## Table of energy above the bulk and electron affinity for sheets that contain bromine

Listed here are 8 sheets that contain bromine together with their energy above the bulk and electron affinity. All values were obtained from r2SCAN+rVV10 calculations carried out in the unnamed code.

```json
[
  {"crystal": "CrSBr", "form": "single layer", "energy above the bulk (J/m²)": 0.24, "electron affinity (eV)": 5.43},
  {"crystal": "NiBr2", "form": "single layer", "energy above the bulk (J/m²)": 0.23, "electron affinity (eV)": 4.79},
  {"crystal": "CrBr2", "form": "single layer", "energy above the bulk (J/m²)": 0.20, "electron affinity (eV)": 4.30},
  {"crystal": "PbBr2", "form": "2 layers", "energy above the bulk (J/m²)": 0.18, "electron affinity (eV)": 4.15},
  {"crystal": "GeSnI2Br2", "form": "2 layers", "energy above the bulk (J/m²)": 0.20, "electron affinity (eV)": 4.11},
  {"crystal": "LiBiBr2Cl2", "form": "3 layers", "energy above the bulk (J/m²)": 0.24, "electron affinity (eV)": 3.97},
  {"crystal": "HfBrN", "form": "2 layers", "energy above the bulk (J/m²)": 0.24, "electron affinity (eV)": 3.87},
  {"crystal": "AlBr3", "form": "2 layers", "energy above the bulk (J/m²)": 0.21, "electron affinity (eV)": 2.88}
]
```

For the crystals listed, the electron affinity varies without any clear dependence on the energy above the bulk.